### Calculated distance to the site's neighbours, change in volume per atom and maximum gap near the Fermi level of point defects in crystals that contain bromine

The following table gives distance to the site's neighbours, change in volume per atom and maximum gap near the Fermi level for 9 point defects in crystals that contain bromine. The values were obtained from PBE+D3(BJ) calculations performed with VASP.

\begin{tabular}{lrrrrr}
\hline
crystal & crystal structure & defect & mean distance to neighbours (Å) & change in volume (\%) & max. gap near the Fermi level (eV) \\
\hline
NiBr2 & R-3m & 14.3\% In & 2.6883 & 3.399 & 0.768 \\
BiBr3 & P-31m & 5.56\% Te & 3.0348 & -0.162 & 1.351 \\
BeBr2 & Ibam & B-doped, cell of 30 atoms & 2.2333 & 0.983 & 2.848 \\
AuBr & P4\_2/ncm & Pt-doped, cell of 32 atoms & 2.4366 & -1.655 & 1.086 \\
MgCdI2Br2 & Pmm2 & 25\% Te & 2.7714 & 1.341 & 1.730 \\
CdHgBr4 & P-4m2 & Al-doped, +2\% biaxial strain in the (001) plane, cell of 24 atoms & 2.3528 & -2.429 & 1.446 \\
Rb3KSe2Br6Cl6 & R3m & Pt-doped, cell of 36 atoms & 2.4189 & -0.933 & 1.662 \\
Mg2IBr3 & P3m1 & 11.1\% S & 2.4409 & -1.345 & 3.107 \\
MgBr2 & CdI2 type & 11.1\% In, −0.5\% biaxial strain in the (0001) plane & 2.8513 & 0.836 & 2.075 \\
\hline
\end{tabular}

No clear relation between distance to the site's neighbours and maximum gap near the Fermi level is evident in this table.